Below are the effective hole mass and band gap of 15 crystals that contain gallium, as calculated using PBE in SIESTA. Relaxed structures from PBEsol served as the starting point for these calculations.

\begin{tabular}{lrrr}
\hline
crystal & structure & hole mass (mₑ) & band gap (eV) \\
\hline
YSc2GaN4 & I-4m2 & 0.299 & 0.590 \\
AlGa4Sb5 & R3m & 0.053 & 0.302 \\
AlGa2As3 & I-4m2 & 0.135 & 0.912 \\
AlGa7As6P2 & Cm & 0.139 & 1.008 \\
NaGaS2 & I-42d & 0.638 & 2.847 \\
Al2GaInN4 & P3m1 & 0.741 & 1.097 \\
Al5GaSb5As & Pm & 0.160 & 0.533 \\
Sc4GaInN6 & C2/m & 0.551 & 1.013 \\
AlGaSbAs & Cm & 0.129 & 0.735 \\
Al2Ga4As3P3 & Pm & 0.185 & 1.352 \\
LaGa2BiO6 & P-3m1 & 2.333 & 2.273 \\
AlGa2BN4 & P-42m & 0.628 & 3.025 \\
NbGaPb2O6 & P4/mmm & 0.473 & 1.102 \\
Sc3GaP4 & Cm & 1.073 & 1.353 \\
GaAlN2 & Pmc2\_1 & 0.593 & 3.144 \\
\hline
\end{tabular}

A larger effective hole mass tends to go with a larger band gap, although not in every case. This does not hold for every pair. Sc3GaP4 has the larger effective hole mass (1.073 mₑ against 0.593 mₑ for GaAlN2), yet its band gap is smaller: 1.353 eV against 3.144 eV. For the 5 entries that contain arsenic, the mean effective hole mass is 0.150 mₑ. The remaining entries have a mean of 0.738 mₑ.

Whether each of these crystals can actually be prepared is not shown by such calculations, and some of them are purely hypothetical.